Minimum direct gap and density of crystals of space group R3m that contain tellurium

This table collects minimum direct gap and density for 11 crystals of space group R3m that contain tellurium, each calculated with PBEsol in SIESTA.

| crystal | minimum direct gap (eV) | density (g/cm³) |
|---|---|---|
| MgZnTe2 | 1.4 | 4.581 |
| Mg3HgTe4 | 1.1 | 4.856 |
| MgTe | 2.5 | 3.757 |
| Ge5Te4Se | 1.0 | 5.299 |
| Zn3HgTe4 | 0.6 | 6.467 |
| NaSbTeSe | 1.2 | 5.129 |
| Cd3HgTe4 | 0.4 | 6.455 |
| NaYTeSe | 2.1 | 4.771 |
| Zn3Cd2Te3Se2 | 0.3 | 5.578 |
| Mg2Cd2HgTe5 | 0.8 | 5.488 |
| MgCdTe2 | 1.4 | 4.734 |

- MgTe and Zn3Cd2Te3Se2 mark the two ends of the range in minimum direct gap, with 2.5 eV and 0.3 eV.
- As a rule, the entries with a higher density are those with a smaller minimum direct gap.
- Zn3HgTe4 and Zn3Cd2Te3Se2 go against this: Zn3HgTe4 has the higher density of the two (6.467 g/cm³ against 5.578 g/cm³), yet its minimum direct gap is larger, 0.6 eV against 0.3 eV.
- The mean minimum direct gap is 0.7 eV among the 4 crystals that contain cadmium and 1.4 eV among the others.

Such calculations leave open whether all of these crystals can be made, since some exist only on paper.